Using PBEsol in VASP, we calculate the estimated Vickers hardness and density for each of 13 crystals of four elements. The table shows the values.

```json
[
  {"crystal": "AlGa4InP6", "structure": "R3", "estimated Vickers hardness (GPa)": 7.00, "density (g/cm³)": 4.0},
  {"crystal": "B4AsPN2", "structure": "P-42m", "estimated Vickers hardness (GPa)": 29.33, "density (g/cm³)": 4.1},
  {"crystal": "Al4GaInAs6", "structure": "C222", "estimated Vickers hardness (GPa)": 5.64, "density (g/cm³)": 4.3},
  {"crystal": "AlGaIn4P6", "structure": "P3m1", "estimated Vickers hardness (GPa)": 5.36, "density (g/cm³)": 4.3},
  {"crystal": "AlGaSbAs", "structure": "P3m1", "estimated Vickers hardness (GPa)": 4.72, "density (g/cm³)": 4.7},
  {"crystal": "Ga2InAsP2", "structure": "Cm", "estimated Vickers hardness (GPa)": 6.31, "density (g/cm³)": 4.8},
  {"crystal": "Al2GaInSb4", "structure": "P-42m", "estimated Vickers hardness (GPa)": 4.04, "density (g/cm³)": 5.0},
  {"crystal": "AlGa3SbAs3", "structure": "R3m", "estimated Vickers hardness (GPa)": 5.80, "density (g/cm³)": 5.0},
  {"crystal": "AlIn5As4P2", "structure": "Pmm2", "estimated Vickers hardness (GPa)": 4.58, "density (g/cm³)": 5.1},
  {"crystal": "In3BAs2P2", "structure": "Pmm2", "estimated Vickers hardness (GPa)": 4.10, "density (g/cm³)": 5.2},
  {"crystal": "Ga3In2As4P", "structure": "R3m", "estimated Vickers hardness (GPa)": 5.34, "density (g/cm³)": 5.3},
  {"crystal": "In3SbAsP", "structure": "P3m1", "estimated Vickers hardness (GPa)": 3.62, "density (g/cm³)": 5.4},
  {"crystal": "AlIn5Sb3As3", "structure": "P3m1", "estimated Vickers hardness (GPa)": 3.52, "density (g/cm³)": 5.4}
]
```

The estimated Vickers hardness ranges from 3.52 GPa for AlIn5Sb3As3 to 29.33 GPa for B4AsPN2. As a tendency, the table pairs a higher estimated Vickers hardness with a lower density. Ga3In2As4P and Al2GaInSb4 go against this tendency: Ga3In2As4P has the higher estimated Vickers hardness (5.34 GPa against 4.04 GPa), yet its density is higher, 5.3 g/cm³ against 5.0 g/cm³. The mean estimated Vickers hardness comes to 4.95 GPa for the 10 crystals that contain indium and to 13.28 GPa for the others.